For each of 6 crystals of space group Pm that contain hydrogen, the table gives the formation energy, lattice parameter c and mean nearest-neighbour distance as calculated with SevenNet-l3i5 in SevenNet.

| crystal | formation energy (eV/atom) | c (Å) | mean nearest-neighbour distance (Å) |
|---|---|---|---|
| ZrHf2Ti3H6 | -0.416 | 7.753 | 1.911 |
| HfTiH2 | -0.424 | 7.735 | 1.906 |
| Zr2Hf2H7O | -0.756 | 6.981 | 2.040 |
| ZrTiH2 | -0.405 | 7.793 | 1.917 |
| Zr2HfTi3H6 | -0.413 | 7.764 | 1.912 |
| CdGeH2O4 | -1.228 | 5.208 | 1.414 |

Ranking the crystals by formation energy reproduces their ranking by lattice parameter c exactly. The highest formation energy in the table belongs to ZrTiH2 (-0.405 eV/atom), the lowest to CdGeH2O4 (-1.228 eV/atom).

The calculations here do not establish that each crystal can be made. A few of them exist only on paper.